## Results for point defects in crystals that contain silicon: density of states near the Fermi level, change in volume per atom and distance to the site's neighbours

The calculations used PBE as implemented in VASP. They were carried out for 16 point defects in crystals that contain silicon. The table gives the resulting density of states near the Fermi level, change in volume per atom and distance to the site's neighbours.

```
crystal     crystal structure                      defect  DOS within 0.4 eV of the Fermi level (states/eV per atom)  change in volume (%)  mean distance to neighbours (Å)
SiC                        Cm  Ga-doped, cell of 30 atoms                                                       0.07                  1.55                           2.0099
CoNiSi4                P4/mmm  Cu-doped, cell of 24 atoms                                                       0.20                  1.24                           2.3979
Pt3IrSi4                   Pm                      25% Ga                                                       0.20                  2.04                           2.6461
NiIrSi2                Pmn2_1                      25% Pt                                                       0.21                  2.57                           2.6513
Si3GeSn4                   Pm                    12.5% Sb                                                       0.21                  1.05                           2.7535
HfTiSi4                  Amm2                       5% Al                                                       0.27                  0.42                           2.6845
CoNi2RuSi8               P2/m  Cu-doped, cell of 24 atoms                                                       0.28                  1.37                           2.4263
NbSi2                  P6_222                    16.7% As                                                       0.32                  1.91                           2.8935
Ti4Si7Ge                   C2  Ta-doped, cell of 24 atoms                                                       0.32                  0.32                           2.8692
Co2NiSi6                P-3m1                      25% Mn                                                       0.33                  1.36                           2.3784
TaSiC2                 P6_3mc                     6.25% N                                                       0.36                 -0.62                           1.9339
NiPt4Si5                 P3m1                    6.67% Al                                                       0.37                  0.15                           2.5890
Zr3Cu4Si2               P-62m                    16.7% As                                                       0.42                  0.40                           2.5307
Zr2TiPtSi4                 Pm                    12.5% Zn                                                       0.48                 -2.09                           2.6946
BaIn4Si3               P4/mmm                    8.33% Ge                                                       0.49                  0.52                           2.9809
MoSiC2                 P6_3mc                       25% N                                                       0.51                 -3.20                           1.9480
```

Crystals with a larger change in volume per atom mostly have a lower density of states near the Fermi level. NbSi2 with 16.7% As and Cu-doped CoNiSi4 go against this tendency. NbSi2 with 16.7% As has the larger change in volume per atom, 1.91 % against 1.24 %. Yet its density of states near the Fermi level is higher, 0.32 states/eV per atom against 0.20 states/eV per atom. MoSiC2 with 25% N has the highest density of states near the Fermi level of the table, 0.51 states/eV per atom. Ga-doped SiC has the lowest, 0.07 states/eV per atom.